### Tin-doped crystals: distance to the site's neighbours, substitution energy and change in volume per atom

Here we look at 10 tin-doped crystals. For each one, PBE calculations in VASP 6.6.1 gave the distance to the site's neighbours, substitution energy and change in volume per atom shown in the table.

```
crystal      crystal structure                                                               defect  mean distance to neighbours (Å)  substitution energy (eV)  change in volume (%)
Si4GeC3                  P-43m                                           Sn-doped, cell of 32 atoms                           2.2753                       1.6                  2.59
Ti                         fcc                                           Sn-doped, cell of 27 atoms                           2.9619                      -1.4                  1.11
TiAs                  P6_3/mmc                                           Sn-doped, cell of 32 atoms                           2.7929                       1.5                  1.38
Al2GaP3                   P3m1                                           Sn-doped, cell of 24 atoms                           2.5592                       2.1                  2.13
In                       I-43m                                           Sn-doped, cell of 29 atoms                           3.6388                       0.1                 -0.12
GaRu3                 P6_3/mmc                                           Sn-doped, cell of 24 atoms                           2.7727                       0.8                  1.80
Zr2Rh2BiSb                 R3m                                           Sn-doped, cell of 24 atoms                           2.7649                       0.0                 -0.41
CoSi2                   I4/mmm  Sn-doped, −1.2% biaxial strain in the (001) plane, cell of 24 atoms                           2.4368                       1.9                  2.79
CsAl3                    I-4m2                                           Sn-doped, cell of 24 atoms                           2.7767                      -0.3                  1.28
Al2Ga2InSb5                R3m                                           Sn-doped, cell of 40 atoms                           2.6702                       0.7                 -0.13
```

Sn-doped In has the largest distance to the site's neighbours, 3.6388 Å, and Sn-doped Si4GeC3 the smallest, 2.2753 Å. In most cases a crystal with a higher substitution energy than another has a smaller distance to the site's neighbours. An exception is Sn-doped TiAs: its substitution energy is higher than that of Sn-doped Zr2Rh2BiSb (1.5 eV against 0.0 eV), yet its distance to the site's neighbours is larger (2.7929 Å against 2.7649 Å).